This table gives calculated values of Fermi velocities for 7 crystals that contain thallium. The calculations were done with PBE in FLEUR. Bear in mind that the mean atomic mass needs no calculation of this kind, since it comes straight from the formula.

| crystal | mean atomic mass (u) | mean Fermi velocity (×10⁵ m/s) |
|---|---|---|
| LuTl3 (Cu3Au type) | 197.03 | 6.834 |
| LaTl3 (Cu3Au type) | 188.01 | 5.868 |
| RbTl2Bi (Heusler) | 175.80 | 5.636 |
| YTl3 (Cu3Au type) | 175.51 | 6.607 |
| CaTl (CsCl type) | 122.23 | 8.962 |
| InTlSeS (P4/mmm) | 107.56 | 7.149 |
| MnTlNi2 (Heusler) | 94.18 | 4.509 |

Sorting the table by mean atomic mass does not put the Fermi velocity into any recognisable order. The Fermi velocity ranges from 4.509 ×10⁵ m/s for MnTlNi2 up to 8.962 ×10⁵ m/s for CaTl.